Below are the mean nearest-neighbour distance and effective electron mass of 8 crystals of three elements, each obtained from an SCAN calculation in GPAW.

| crystal | mean nearest-neighbour distance (Å) | electron mass (mₑ) |
|---|---|---|
| ZnCd3Te4 (P-43m) | 2.71 | 0.08 |
| Cd2TeS (P3m1) | 2.61 | 0.10 |
| SiSn3O8 (R-3) | 1.90 | 0.21 |
| HfSnO3 (cubic perovskite) | 2.23 | 0.26 |
| GaBP2 (P3m1) | 2.09 | 0.32 |
| SrCaO2 (R-3m) | 2.47 | 0.55 |
| HfSiO4 (Cmmm) | 1.85 | 0.55 |
| ZrPtGe (half-Heusler) | 2.65 | 1.09 |

Across these crystals, the mean nearest-neighbour distance does not follow the effective electron mass in any clear way. For ZrPtGe the effective electron mass is 1.09 mₑ, the largest effective electron mass listed. For ZnCd3Te4 it is 0.08 mₑ, the smallest effective electron mass listed.